# Results for point defects in crystals that contain boron: gap between filled and empty levels and defect formation energy

The following table gives calculated values for 6 point defects in crystals that contain boron: the gap between filled and empty levels and defect formation energy, obtained with PBEsol in CP2K 2026.2.

```json
[
  {"crystal": "LiBO2", "crystal structure": "P2_1/c", "defect": "O vacancy (3-fold site), cell of 31 atoms", "gap between filled and empty levels (eV)": 3.59, "defect formation energy (eV)": 5.96},
  {"crystal": "BSbO4", "crystal structure": "I-4", "defect": "Sb vacancy, cell of 23 atoms", "gap between filled and empty levels (eV)": 0.02, "defect formation energy (eV)": 9.55},
  {"crystal": "BP", "crystal structure": "Imm2", "defect": "B-on-P antisite, −1.2% biaxial strain in the (110) plane, cell of 32 atoms", "gap between filled and empty levels (eV)": 0.00, "defect formation energy (eV)": 4.09},
  {"crystal": "B6As", "crystal structure": "R-3m", "defect": "As vacancy, cell of 55 atoms", "gap between filled and empty levels (eV)": 0.04, "defect formation energy (eV)": 5.57},
  {"crystal": "Ga5BAs6", "crystal structure": "P3m1", "defect": "As vacancy (site 4 of 6), cell of 47 atoms", "gap between filled and empty levels (eV)": 0.00, "defect formation energy (eV)": 1.77},
  {"crystal": "BaInBO3F2", "crystal structure": "P-62c", "defect": "Ba vacancy, cell of 47 atoms", "gap between filled and empty levels (eV)": 0.00, "defect formation energy (eV)": 11.17}
]
```

The defect formation energy does not rise or fall with the gap between filled and empty levels in any consistent manner here. All defects are taken as neutral. Their energies refer to atoms exchanged with the pure elements.